**Volume per atom and Fermi velocity across crystals of space group I4_1/amd**

So what we're looking at is volume per atom and Fermi velocity for 11 crystals of space group I4_1/amd, all calculated with PBEsol in the unnamed plane-wave code.

| crystal | volume per atom (Å³) | mean Fermi velocity (×10⁵ m/s) |
|---|---|---|
| Sn | 26.9 | 12.9 |
| CuPt | 13.4 | 2.9 |
| NiAg | 13.5 | 2.2 |
| NiCu | 10.8 | 2.1 |
| Si | 15.0 | 12.8 |
| AlPt | 14.4 | 9.9 |
| PtRh | 14.3 | 3.8 |
| NiPd | 12.6 | 2.5 |
| Al | 18.8 | 13.8 |
| NbAl | 16.5 | 4.4 |
| ThPb | 29.4 | 3.9 |

Among these crystals, ThPb has the largest volume per atom, 29.4 Å³, while NiCu has the smallest, 10.8 Å³. A crystal with a larger volume per atom here usually also has a higher Fermi velocity, though it isn't a strict rule. Not every crystal fits, though. ThPb has a volume per atom of 29.4 Å³ against 15.0 Å³ for Si, but its Fermi velocity, at 3.9 ×10⁵ m/s, is lower than the 12.8 ×10⁵ m/s of Si. For the volume per atom, the 3 crystals that contain nickel give a mean of 12.3 Å³, and all the others a mean of 18.6 Å³.